The mean nearest-neighbour distance and formation energy reported here for 17 crystals that contain germanium are calculated values. I obtained them with WC, as implemented in GPAW 26.7.0, and list them in the table. The mean atomic mass column requires no calculation, as it is determined by the formula of each crystal.

```
crystal	structure	mean nearest-neighbour distance (Å)	mean atomic mass (u)	formation energy (eV/atom)
GeSe	CsCl type	2.95	75.8	0.0731
LaRh2Ge2	I4/mmm	2.62	98.0	-0.9298
SrCu2Ge2	I4/mmm	2.62	72.0	-0.4117
YCrGe3	P6_3/mmc	2.56	71.8	-0.4150
Ge3Pb	P-4m2	2.56	106.3	0.1783
TaGe	zinc blende	2.51	126.8	1.0757
Cd2Ge2AsP3	C2	2.40	67.2	-0.0884
SiGe	P-6m2	2.40	50.4	0.0325
SiGe	Imm2	2.38	50.4	0.1226
ZrCo6Si5Ge	P6mm	2.37	50.6	-0.6243
Fe6Ge2B	P-62m	2.26	54.6	-0.2188
GeC	rock salt	2.18	42.3	1.1472
GeSnO3	cubic perovskite	2.17	47.9	-1.0655
Si3Ge2C3	Fmm2	1.99	33.2	0.2945
Ti2GePbO6	P4mm	1.94	47.2	-2.3094
NaGeNO	R3m	1.88	31.4	-0.1331
Si2GeO6	C2	1.65	25.0	-2.3722
```

As a rule, though not without exception, a crystal with a larger mean nearest-neighbour distance also has a higher mean atomic mass here. I find a departure from this tendency in SrCu2Ge2 and TaGe. The mean nearest-neighbour distance is 2.62 Å for SrCu2Ge2 and 2.51 Å for TaGe, so it is larger for SrCu2Ge2, yet the mean atomic mass of SrCu2Ge2, 72.0 u, is lower than the 126.8 u of TaGe.